Calculated band gaps for 8 crystals of two elements follow. Method: GLLB-SC, program: GPAW 26.7.0. All structures were relaxed with PBE before these calculations. The mass column is derived from the formula alone.

| crystal | band gap (eV) | mean atomic mass (u) |
|---|---|---|
| SiGe5 (I-4m2) | 0.4 | 65 |
| RuSi (P2_13) | 0.3 | 65 |
| SiGe (P3m1) | 1.0 | 50 |
| SnO2 (R32) | 4.8 | 50 |
| Si5Ge (I-4m2) | 1.0 | 36 |
| Si9Ge (I-4) | 1.1 | 33 |
| Li2Se (antifluorite) | 5.3 | 31 |
| MgF2 (fluorite) | 11.4 | 21 |

Band gap ranges from 0.3 eV for RuSi to 11.4 eV for MgF2. Crystals with a higher mean atomic mass mostly have a smaller band gap. SnO2 and Si5Ge break the pattern. Mean atomic mass: 50 u for SnO2, 36 u for Si5Ge. Band gap: 4.8 eV for SnO2, 1.0 eV for Si5Ge, so the band gap of SnO2 is larger. Mean band gap: 0.8 eV for the 5 crystals that contain silicon, 7.2 eV for the rest.